Calculations with PBE in the unnamed plane-wave code give the densities for the 8 crystals with the rutile structure in the table below. The mean atomic mass is not a result of the calculations. It follows directly from the formula of each crystal.

\begin{tabular}{lrr}
\hline
crystal & mean atomic mass (u) & density (g/cm³) \\
\hline
YAs2 & 80 & 4.21 \\
Ga2H & 47 & 5.04 \\
InSe2 & 91 & 5.23 \\
Mo2Sn & 104 & 7.55 \\
Rb2Si & 66 & 2.05 \\
NaIr2 & 136 & 10.52 \\
GaSb2 & 104 & 5.87 \\
Pb2Se & 164 & 7.52 \\
\hline
\end{tabular}

If we compare two crystals, the one with the higher mean atomic mass will in most cases also have the higher density. YAs2 and Ga2H go against the tendency. Although the mean atomic mass of YAs2 is higher (80 u versus 47 u), its density is lower than that of Ga2H (4.21 g/cm³ versus 5.04 g/cm³). The volume per atom explains the result. For YAs2 it is 31.4 Å³, for Ga2H only 15.4 Å³, and this difference outweighs the heavier atoms of YAs2, so YAs2 is less dense. Of all the crystals in the table, NaIr2 has the highest density, 10.52 g/cm³, and Rb2Si the lowest, 2.05 g/cm³.

Keep in mind that PBE usually overestimates volumes slightly. The densities are therefore slightly too low.